Below, the ionisation energy, electron affinity and band gap are listed for 6 films that contain lead. These values were obtained from calculations with optB86b-vdW in VASP 6.6.1. Before these calculations, the structures were relaxed with PBEsol.

| crystal | crystal structure | film | ionisation energy (eV) | electron affinity (eV) | band gap (eV) |
|---|---|---|---|---|---|
| CdPbTe2(11-20) | R-3m | 8.8 Å | 4.86 | 4.34 | 0.518 |
| CsPbBr3(010) | Pnma | 9.1 Å | 6.01 | 2.83 | 3.179 |
| Hg2Pb3Te5(11-20) | – | 11 Å, Hg at the surface | 4.97 | 4.73 | 0.242 |
| Pb5TeSe4(100) | C2/m | 12.6 Å | 4.74 | 4.09 | 0.657 |
| CdPbSeS(11-20) | R3m | 4.1 Å | 5.24 | 3.43 | 1.806 |
| PbCl2(100) | Pnma | 7.5 Å | 5.81 | 3.10 | 2.716 |

When the crystals are sorted by band gap, they stand in exactly the reverse order of that obtained when sorted by electron affinity, without exception. The 3 crystals that contain tellurium have a mean electron affinity of 4.39 eV, and the others one of 3.12 eV.